Below are 11 crystals that contain oxygen. Their mean nearest-neighbour distance and density were computed at the rev-vdW-DF2+U level with VASP 6.6.1.

```
crystal,structure,mean nearest-neighbour distance (Å),density (g/cm³)
GeSiO3,cubic perovskite,1.95,5.307
GeSnO3,cubic perovskite,2.19,6.045
Cr2CoO4,spinel,1.99,5.058
TiGeO3,cubic perovskite,2.11,4.713
HfGeO3,cubic perovskite,2.21,7.325
V2CoO4,spinel,1.99,4.910
AlInCu2O4,P-3m1,1.90,5.781
ZnCdO2,P4/mmm,2.25,7.535
ScInCu2O4,P-3m1,1.91,5.455
CoPtO2,R-3m,1.93,11.516
ZrGeO3,cubic perovskite,2.23,5.047
```

The density ranges from 4.713 g/cm³ for TiGeO3 to 11.516 g/cm³ for CoPtO2. So CoPtO2 has the highest value, and TiGeO3 has the lowest. Sorting by the density does not put the mean nearest-neighbour distance in any clear order. The two quantities appear unrelated here. Take TiGeO3 4.713 g/cm³, ZrGeO3 5.047 g/cm³, HfGeO3 7.325 g/cm³. From one member to the next, a single element is replaced by the one below it in its group. Each step increases the density.